Gap between filled and empty levels, change in volume per atom and substitution energy: values for indium-doped crystals that contain nitrogen

Calculations with PBE in VASP supplied the gap between filled and empty levels, change in volume per atom and substitution energy shown below for 10 indium-doped crystals that contain nitrogen.

```
crystal     crystal structure                      defect  gap between filled and empty levels (eV)  change in volume (%)  substitution energy (eV)
Si3Ge3N8                   R3  In-doped, cell of 28 atoms                                      0.00                  3.47                      2.50
SiGeN2O                  P2_1  In-doped, cell of 30 atoms                                      0.00                  3.54                      2.76
MgSiN2                   R-3m  In-doped, cell of 28 atoms                                      0.00                  4.93                      6.10
Zn3Si2GeN6               P31m  In-doped, cell of 36 atoms                                      0.00                  2.61                      2.38
LiSi2N3                Cmc2_1  In-doped, cell of 36 atoms                                      0.00                  4.01                      5.85
Sc2GaN3                 P-3m1  In-doped, cell of 24 atoms                                      1.14                  1.18                      4.72
GaN               zinc blende  In-doped, cell of 32 atoms                                      1.34                  2.05                      1.48
Al2GaN3                  P3m1  In-doped, cell of 48 atoms                                      2.53                  1.47                      1.85
GaAl3N4                Pmc2_1  In-doped, cell of 32 atoms                                      2.93                  2.77                      3.58
AlN               zinc blende  In-doped, cell of 54 atoms                                      3.21                  1.61                      3.62
```

Among the entries, 3 crystals contain aluminium. Their mean gap between filled and empty levels is 2.89 eV, while that of the others is 0.35 eV. On the whole, the change in volume per atom is smaller where the gap between filled and empty levels is larger. Compared with In-doped Sc2GaN3, In-doped GaAl3N4 has the larger gap between filled and empty levels (2.93 eV against 1.14 eV) and yet the larger change in volume per atom (2.77 % against 1.18 %). All defects are taken as neutral, with energies referred to exchange of atoms with the pure elements.